**Calculated defect formation energy and outward shift of the neighbours of point defects in crystals that contain silicon**

For 15 point defects in crystals that contain silicon, the table gives the defect formation energy and outward shift of the neighbours, all calculated in MACE 0.3.16 at the MACE-MPA-0 level.

| crystal | crystal structure | defect | defect formation energy (eV) | mean outward shift of neighbours (Å) |
|---|---|---|---|---|
| Li2SiO3 | Cmc2_1 | Si vacancy, cell of 35 atoms | 10.890 | -0.14 |
| TaInSi2O8 | I-4m2 | O vacancy (2-fold site), cell of 35 atoms | 5.701 | -0.16 |
| ZnCdSiO4 | I2_12_12_1 | O vacancy (site 1 of 2), cell of 27 atoms | 4.932 | -0.06 |
| Ta5Si3 | I4/mcm | Ta-on-Si antisite (10-fold site), cell of 32 atoms | 3.931 | 0.04 |
| HfNiSi | I-4m2 | Si vacancy, −0.75% biaxial strain in the (001) plane, cell of 23 atoms | 3.913 | 0.08 |
| CeCo2Si2 | I4/mmm | Co-on-Ce antisite, cell of 25 atoms | 3.839 | -0.01 |
| Si2GeN4 | I-42d | N vacancy, cell of 27 atoms | 3.381 | -0.07 |
| SiPbC2 | P3m1 | Pb-on-Si antisite (site 1 of 2), cell of 32 atoms | 2.935 | 0.28 |
| Si | diamond | Si vacancy, cell of 53 atoms | 2.585 | -0.25 |
| Si3C | P-4m2 | C-on-Si antisite (next to 2 C), +1.2% biaxial strain in the (001) plane, cell of 32 atoms | 2.469 | -0.35 |
| Si3Ge6Sn | R3m | Ge vacancy (site 4 of 6), cell of 29 atoms | 2.285 | -0.35 |
| Si7Ge | Amm2 | Si vacancy (site 3 of 5), cell of 31 atoms | 2.249 | -0.57 |
| WMoSi4 | P4/mmm | Si vacancy (next to 1 Mo, 5 Si and 4 W), cell of 23 atoms | 2.207 | -0.03 |
| Si2Ge | Cm | Si-on-Ge antisite (site 3 of 3), cell of 36 atoms | -0.046 | -0.03 |
| TiTaSi4 | F222 | Ti-on-Ta antisite, cell of 36 atoms | -0.291 | -0.02 |

The highest defect formation energy in the table belongs to the Si vacancy in Li2SiO3, at 10.890 eV, and the lowest defect formation energy belongs to the Ti-on-Ta antisite in TiTaSi4, at -0.291 eV. For this set, the outward shift of the neighbours and the defect formation energy look largely unrelated. On average, the defect formation energy is 7.174 eV for the 3 crystals that contain oxygen and 2.455 eV for the rest.